This brief covers 14 crystals that contain zirconium. Their minimum direct gap, mean nearest-neighbour distance and formation energy, as listed in the table, were calculated with PBE+D3(BJ) in GPAW 26.7.0.

| crystal | structure | minimum direct gap (eV) | mean nearest-neighbour distance (Å) | formation energy (eV/atom) |
|---|---|---|---|---|
| ZrHfN2Cl2 | C2/m | 2.323 | 2.3218 | -1.95 |
| CeZrS2O2 | R3m | 1.117 | 2.3582 | -2.54 |
| ZrSn2Se5S | P3m1 | 0.817 | 2.6788 | -0.75 |
| Zr2Br3Cl5 | P1 | 3.073 | 2.4404 | -1.84 |
| ZrF4 | Ccce | 5.658 | 2.1156 | -3.66 |
| ZrPtSe2S2 | Pm | 0.630 | 2.4870 | -0.90 |
| CaZrI2O2 | P4mm | 2.319 | 2.5184 | -2.59 |
| ZrSn4Se10 | P-3m1 | 0.758 | 2.7160 | -0.57 |
| ZrCl4 | C2/c | 3.476 | 2.3931 | -1.95 |
| ZrHfS4 | P-3m1 | 1.414 | 2.5479 | -1.70 |
| ZrHfBr8 | P2 | 2.797 | 2.5468 | -1.65 |
| Zr2BrN2Cl | Pmm2 | 1.827 | 2.3161 | -1.84 |
| ZrHfSe2S2 | P3m1 | 1.194 | 2.5896 | -1.52 |
| ZrSn3S8 | P2/m | 0.919 | 2.5652 | -0.80 |

Among the crystals listed, ZrSn4Se10 has the largest mean nearest-neighbour distance (2.7160 Å) and ZrF4 the smallest (2.1156 Å). A higher formation energy is, for the most part, accompanied by a larger mean nearest-neighbour distance. The tendency does not hold for Zr2BrN2Cl and CaZrI2O2. Although Zr2BrN2Cl has a higher formation energy (-1.84 eV/atom, against -2.59 eV/atom for CaZrI2O2), its mean nearest-neighbour distance of 2.3161 Å is smaller than the 2.5184 Å of CaZrI2O2. The comparison of ZrPtSe2S2 with ZrHfS4 yields a further exception. Of the two, ZrPtSe2S2 has the higher formation energy, -0.90 eV/atom as opposed to -1.70 eV/atom. Its mean nearest-neighbour distance, however, is smaller: 2.4870 Å for ZrPtSe2S2 against 2.5479 Å for ZrHfS4.

The calculations say nothing about whether each of these crystals can be produced. A number of them exist on paper only.